### Point defects in crystals that contain oxygen: distance to the site's neighbours, change in volume per atom and gap between filled and empty levels

Here are calculated distance to the site's neighbours, change in volume per atom and gap between filled and empty levels for 15 point defects in crystals that contain oxygen. The calculations were done with PBEsol in the unnamed plane-wave code.

| crystal | crystal structure | defect | mean distance to neighbours (Å) | change in volume (%) | gap between filled and empty levels (eV) |
|---|---|---|---|---|---|
| LiNbO3 | R3c | K-doped, cell of 40 atoms | 2.516 | 4.86 | 3.2 |
| MgAl2O4 | spinel | 12.5% Se | 2.353 | 11.48 | 2.2 |
| Ga4GeO8 | C2/m | 6.25% S | 2.243 | 5.08 | 1.6 |
| AlAgO2 | P6_3/mmc | Au-doped, cell of 32 atoms | 2.056 | 0.14 | 1.2 |
| TiO2 | Pnma | Er-doped, cell of 24 atoms | 2.089 | 4.82 | 0.3 |
| LaGaS2O | Pbcm | P-doped, cell of 40 atoms | 2.249 | 3.51 | 0.2 |
| ZnWO4 | P2/c | N-doped, cell of 24 atoms | 1.862 | 0.73 | 0.1 |
| MgZnO2 | R3m | 14.3% Al | 1.800 | 0.05 | 0.0 |
| K2TaNbO6 | Pm | Hf-doped, cell of 40 atoms | 2.067 | 1.17 | 0.0 |
| BaTi2PbO6 | I4mm | F-doped, cell of 40 atoms | 2.102 | -1.72 | 0.0 |
| CaO | rock salt | Si-doped, cell of 32 atoms | 2.640 | 5.92 | 0.0 |
| Zn4SiSnO8 | F-43m | N-doped, cell of 56 atoms | 1.781 | 0.01 | 0.0 |
| MoO3 | P2_1/c | Si-doped, cell of 32 atoms | 1.754 | -5.95 | 0.0 |
| Ca2SnO4 | Pbam | Ga-doped, cell of 56 atoms | 2.066 | -0.79 | 0.0 |
| Ca2Nb2O7 | Fd-3m | Bi-doped, cell of 44 atoms | 2.275 | 0.54 | 0.0 |

- Of all entries, MgAl2O4 with 12.5% Se has the largest change in volume per atom, at 11.48 %, and Si-doped MoO3 has the smallest, at -5.95 %.
- Sorting by distance to the site's neighbours puts the crystals roughly, but not exactly, in order of rising change in volume per atom.
- One exception is F-doped BaTi2PbO6: its distance to the site's neighbours is larger than that of N-doped ZnWO4 (2.102 Å against 1.862 Å), yet its change in volume per atom is smaller (-1.72 % against 0.73 %).
- I also found Bi-doped Ca2Nb2O7 and Er-doped TiO2 going against it. With 2.275 Å against 2.089 Å, Bi-doped Ca2Nb2O7 has a larger distance to the site's neighbours than Er-doped TiO2, while its change in volume per atom of 0.54 % is smaller than that of Er-doped TiO2, which is 4.82 %.